# Minimum direct gaps across a set of crystals that contain arsenic

Using PBE0 calculations run in the unnamed plane-wave code, the minimum direct gaps were determined for 6 crystals that contain arsenic. The results are shown below. The crystal structures used here had been relaxed beforehand with r2SCAN. The mean atomic mass given in the table is not a calculated result but follows directly from the chemical formula.

```json
[
  {"crystal": "In5AsP3N (Imm2)", "mean atomic mass (u)": 76, "minimum direct gap (eV)": 1.10},
  {"crystal": "In3AsP2 (Imm2)", "mean atomic mass (u)": 80, "minimum direct gap (eV)": 1.59},
  {"crystal": "Zn2SiGeAs4 (I-4)", "mean atomic mass (u)": 66, "minimum direct gap (eV)": 2.15},
  {"crystal": "FeAs2 (Pnnm)", "mean atomic mass (u)": 69, "minimum direct gap (eV)": 2.43},
  {"crystal": "Ga5AsP3N (Imm2)", "mean atomic mass (u)": 53, "minimum direct gap (eV)": 1.93},
  {"crystal": "GaInAs2 (P3m1)", "mean atomic mass (u)": 84, "minimum direct gap (eV)": 1.06}
]
```

Sorting the crystals by mean atomic mass reveals a general tendency for the minimum direct gap to be smaller where the mean atomic mass is higher. Comparing FeAs2 with Ga5AsP3N shows a departure from the tendency: FeAs2 has the higher mean atomic mass (69 u versus 53 u) but the larger minimum direct gap (2.43 eV versus 1.93 eV).